Calculations with r2SCAN in VASP 6.6.1 gave the band gaps of the 10 crystals of four elements listed here. Before these calculations, all structures had been relaxed using PBE. Mean atomic masses were taken from the composition given by each formula and were not part of the calculated results.

```
crystal             mean atomic mass (u)  band gap (eV)
ZrHf2MoO8 (P2)                        56           0.00
PdPtSiGe (P2_1)                      101           0.00
Sr2NbSnO6 (P4/mmm)                    48           0.00
Co2Sb2SO (Pm)                         68           0.00
Ce2LuYO6 (Pm)                         64           0.56
YGaBN3 (P3m1)                         35           1.54
LiAgCO3 (Pm)                          29           1.87
KLiTa2O6 (Pmm2)                       50           2.60
LuYAl2O6 (Pm)                         41           4.43
Mg2HfGeO6 (R3)                        40           4.67
```

Crystals with a higher mean atomic mass tended to have a smaller band gap. The tendency did not hold for Ce2LuYO6 and Sr2NbSnO6. With a higher mean atomic mass (64 u against 48 u), Ce2LuYO6 nevertheless had the larger band gap of the two (0.56 eV against 0.00 eV). The tendency did not hold for KLiTa2O6 and YGaBN3 either. Of the two, KLiTa2O6 had the higher mean atomic mass (50 u, against 35 u for YGaBN3), and yet the band gap of KLiTa2O6, 2.60 eV, was larger than the 1.54 eV of YGaBN3.

Some of these crystals exist only on paper, and calculations of this kind did not show whether all of them can be made.